Crystals of space group R32 that contain antimony, calculated density, lattice parameter a and formation energy

Calculations with PBEsol in the unnamed code were carried out for 6 crystals of space group R32 that contain antimony. The table lists the resulting density, lattice parameter a and formation energy.

\begin{tabular}{lrrr}
\hline
crystal & density (g/cm³) & a (Å) & formation energy (eV/atom) \\
\hline
Hf3W3Sb2 & 15.171 & 7.43 & -0.0097 \\
Zr3W3Sb2 & 12.000 & 7.46 & -0.0608 \\
Ti3W3Sb2 & 11.887 & 7.19 & -0.1812 \\
Ba2SrPt3Sb3 & 8.643 & 7.85 & -0.9194 \\
BaSr2Pt3Sb3 & 8.600 & 7.83 & -0.9186 \\
LaIn2SbO6 & 7.092 & 5.83 & -1.8660 \\
\hline
\end{tabular}

The upper end of the density range was 15.171 g/cm³, for Hf3W3Sb2. The lower end was 7.092 g/cm³, for LaIn2SbO6. A higher density mostly went together with a higher formation energy. Ba2SrPt3Sb3 and BaSr2Pt3Sb3 went against this trend. Ba2SrPt3Sb3 had the higher density of the two (8.643 g/cm³ against 8.600 g/cm³), yet its formation energy was lower: −0.9194 eV/atom against −0.9186 eV/atom. Of the entries, 3 contain tungsten. Their mean density was 13.019 g/cm³, against 8.112 g/cm³ for the others.